**Work function, net spin moment per atom and density of states near the Fermi level of films with (11-20) faces**

The values in the following table are the work function, net spin moment per atom and density of states near the Fermi level of 12 films with (11-20) faces. I obtained them from LDA calculations carried out in VASP. Before these calculations I relaxed the crystal structures with a different method, PBEsol.

```json
[
  {"crystal": "ZnCrTe2(11-20)", "crystal structure": "R-3m", "film": "3.9 Å", "work function (eV)": 4.66, "net moment per atom (μB)": 1.000, "DOS within 0.2 eV of the Fermi level (states/eV per atom)": 0.4},
  {"crystal": "Cr2SbTe(11-20)", "crystal structure": "P-6m2", "film": "6.0 Å", "work function (eV)": 4.64, "net moment per atom (μB)": 1.579, "DOS within 0.2 eV of the Fermi level (states/eV per atom)": 0.6},
  {"crystal": "Co3Si2(11-20)", "crystal structure": "P-6m2", "film": "7.5 Å", "work function (eV)": 5.21, "net moment per atom (μB)": 0.272, "DOS within 0.2 eV of the Fermi level (states/eV per atom)": 1.1},
  {"crystal": "CoPt(11-20)", "crystal structure": "WC type", "film": "9.4 Å", "work function (eV)": 5.22, "net moment per atom (μB)": 1.100, "DOS within 0.2 eV of the Fermi level (states/eV per atom)": 1.4},
  {"crystal": "MnBi(11-20)", "crystal structure": "NiAs type", "film": "4.2 Å", "work function (eV)": 4.39, "net moment per atom (μB)": 1.500, "DOS within 0.2 eV of the Fermi level (states/eV per atom)": 0.8},
  {"crystal": "Ni(11-20)", "crystal structure": "hcp", "film": "6.1 Å", "work function (eV)": 4.95, "net moment per atom (μB)": 0.665, "DOS within 0.2 eV of the Fermi level (states/eV per atom)": 1.9},
  {"crystal": "CoCu(11-20)", "crystal structure": "R-3m", "film": "8.6 Å", "work function (eV)": 4.83, "net moment per atom (μB)": 0.779, "DOS within 0.2 eV of the Fermi level (states/eV per atom)": 1.1},
  {"crystal": "Mn2Co2SiGe(11-20)", "crystal structure": "P-6m2", "film": "7.9 Å", "work function (eV)": 5.04, "net moment per atom (μB)": 0.938, "DOS within 0.2 eV of the Fermi level (states/eV per atom)": 1.0},
  {"crystal": "Al2Co(11-20)", "crystal structure": "CdI2 type", "film": "6.9 Å", "work function (eV)": 4.33, "net moment per atom (μB)": 0.218, "DOS within 0.2 eV of the Fermi level (states/eV per atom)": 0.9},
  {"crystal": "CrPtTe2(11-20)", "crystal structure": "P-3m1", "film": "4.2 Å", "work function (eV)": 4.65, "net moment per atom (μB)": 0.568, "DOS within 0.2 eV of the Fermi level (states/eV per atom)": 0.5},
  {"crystal": "CoNi(11-20)", "crystal structure": "WC type", "film": "8.6 Å", "work function (eV)": 4.86, "net moment per atom (μB)": 1.192, "DOS within 0.2 eV of the Fermi level (states/eV per atom)": 1.5},
  {"crystal": "FePdSi4(11-20)", "crystal structure": "R-3m", "film": "3.8 Å", "work function (eV)": 5.00, "net moment per atom (μB)": 0.090, "DOS within 0.2 eV of the Fermi level (states/eV per atom)": 0.6}
]
```

Between net spin moment per atom and work function there is no evident link in these data. Averaged over the 3 crystals that contain silicon, the net spin moment per atom comes to 0.433 μB, against 0.956 μB for the rest. Of the crystals listed, Cr2SbTe(11-20) has the largest net spin moment per atom, 1.579 μB, and FePdSi4(11-20) the smallest, 0.090 μB.